The following table summarizes calculated change in volume per atom and distance to the site's neighbours for 15 fluorine-doped crystals. The calculations employed MACE-MPA-0 as implemented in MACE.

```
crystal     crystal structure                                                               defect  change in volume (%)  mean distance to neighbours (Å)
SnO2                 I4_1/amd                                            F-doped, cell of 30 atoms                  3.11                           2.3562
Ta3B4                    Immm                                            F-doped, cell of 35 atoms                  2.20                           2.2036
MgZnO2                   R-3m                                            F-doped, cell of 28 atoms                  2.06                           2.2919
Fe3PO7                    R3m                                            F-doped, cell of 33 atoms                  1.96                           1.6612
MgZn2O3                P6_3mc                                            F-doped, cell of 36 atoms                  1.83                           2.2362
SrLi2Nb2O7               Cmcm                                            F-doped, cell of 24 atoms                  1.19                           2.1619
Nb2Cu3O8                  P-1                                            F-doped, cell of 26 atoms                  1.19                           2.2807
Ba2ZrPbO6              P4/mmm                                            F-doped, cell of 40 atoms                  1.02                           2.2282
In2SiGeO7                  Cm                                            F-doped, cell of 33 atoms                  0.80                           1.8665
Sr2CaO3                 P-3m1  F-doped, −2.4% biaxial strain in the (0001) plane, cell of 24 atoms                  0.80                           2.5905
ZrO2                   rutile                                            F-doped, cell of 24 atoms                  0.72                           2.3039
LaTaO4                 Cmc2_1                                            F-doped, cell of 24 atoms                  0.63                           2.2066
ScInCu2O4                C2/m  F-doped, −0.75% biaxial strain in the (001) plane, cell of 32 atoms                  0.60                           1.8748
AlInO3                    R32                                            F-doped, cell of 40 atoms                  0.56                           2.1861
LaZnSbO                P4/nmm                                            F-doped, cell of 32 atoms                 -0.24                           2.5317
```

The largest change in volume per atom in the table, 3.11 %, belongs to F-doped SnO2, and the smallest, -0.24 %, to F-doped LaZnSbO. For the crystals listed, the distance to the site's neighbours shows no evident dependence on the change in volume per atom.